# Computed longitudinal speed of sound and minimum direct gap for crystals of space group R3m that contain sulfur

Below are 11 crystals of space group R3m that contain sulfur. The longitudinal speed of sound and minimum direct gap in the table come from PBEsol calculations run in Quantum ESPRESSO.

| crystal | longitudinal speed of sound (km/s) | minimum direct gap (eV) |
|---|---|---|
| ZnHgS2 | 3.9 | 0.32 |
| Zn2CdHgS4 | 4.3 | 0.56 |
| MgHgS2 | 4.0 | 0.66 |
| BeHgS2 | 4.3 | 0.78 |
| ZnAlAsS | 5.6 | 1.16 |
| Zn3CdSeS3 | 4.8 | 1.42 |
| YInS2 | 4.1 | 1.63 |
| MgCdS2 | 4.8 | 1.81 |
| BeCdSeS | 4.7 | 1.83 |
| ZnAlPS | 6.5 | 1.97 |
| ZnBeS2 | 6.5 | 3.20 |

Averaged over the 4 entries that contain mercury, the longitudinal speed of sound is 4.1 km/s. The remaining crystals average 5.3 km/s. There is a tendency for the longitudinal speed of sound to be higher where the minimum direct gap is larger. An exception to this is BeCdSeS compared with ZnAlAsS. Its minimum direct gap is larger (1.83 eV against 1.16 eV), and still its longitudinal speed of sound (4.7 km/s) is lower than that of ZnAlAsS (5.6 km/s).